### Results on mean nearest-neighbour distance, work function and density of states near the Fermi level for films that contain silicon

For 9 films that contain silicon, mean nearest-neighbour distance, work function and density of states near the Fermi level were calculated with VASP 6.6.1 at the PBEsol level, and the results are collected below.

```json
[
  {"crystal": "BaMgSi(100)", "crystal structure": "P4/nmm", "film": "11.5 Å", "mean nearest-neighbour distance (Å)": 2.93, "work function (eV)": 3.002, "DOS within 0.2 eV of the Fermi level (states/eV per atom)": 0.326},
  {"crystal": "W3Si5Ge(010)", "crystal structure": "Cm", "film": "6.8 Å", "mean nearest-neighbour distance (Å)": 2.53, "work function (eV)": 4.410, "DOS within 0.2 eV of the Fermi level (states/eV per atom)": 0.697},
  {"crystal": "TiSi2(001)", "crystal structure": "Fddd", "film": "4.2 Å", "mean nearest-neighbour distance (Å)": 2.47, "work function (eV)": 4.063, "DOS within 0.2 eV of the Fermi level (states/eV per atom)": 0.797},
  {"crystal": "W3MoSi8(010)", "crystal structure": "Cmmm", "film": "7.8 Å", "mean nearest-neighbour distance (Å)": 2.54, "work function (eV)": 4.528, "DOS within 0.2 eV of the Fermi level (states/eV per atom)": 0.658},
  {"crystal": "Ir3SiGe2(001)", "crystal structure": "–", "film": "9 Å, Si at the surface", "mean nearest-neighbour distance (Å)": 2.41, "work function (eV)": 4.800, "DOS within 0.2 eV of the Fermi level (states/eV per atom)": 0.341},
  {"crystal": "TaSi2(0001)", "crystal structure": "P6_422", "film": "13.1 Å", "mean nearest-neighbour distance (Å)": 2.57, "work function (eV)": 4.269, "DOS within 0.2 eV of the Fermi level (states/eV per atom)": 0.638},
  {"crystal": "Co2CuSi3(111)", "crystal structure": "–", "film": "12 Å, Cu at the surface", "mean nearest-neighbour distance (Å)": 2.27, "work function (eV)": 4.569, "DOS within 0.2 eV of the Fermi level (states/eV per atom)": 0.457},
  {"crystal": "Si3C(11-20)", "crystal structure": "R3m", "film": "4.9 Å", "mean nearest-neighbour distance (Å)": 1.98, "work function (eV)": 5.098, "DOS within 0.2 eV of the Fermi level (states/eV per atom)": 0.354},
  {"crystal": "TaSiGe(0001)", "crystal structure": "P3_212", "film": "11.1 Å", "mean nearest-neighbour distance (Å)": 2.59, "work function (eV)": 4.316, "DOS within 0.2 eV of the Fermi level (states/eV per atom)": 0.680}
]
```

The largest work function in the table belongs to Si3C(11-20), at 5.098 eV, and the smallest to BaMgSi(100), at 3.002 eV. In general, the mean nearest-neighbour distance is smaller where the work function is larger, with some exceptions. For W3MoSi8(010) and TiSi2(001), things go the other way: W3MoSi8(010) leads in work function with 4.528 eV against 4.063 eV, but its mean nearest-neighbour distance is larger, at 2.54 Å compared with 2.47 Å.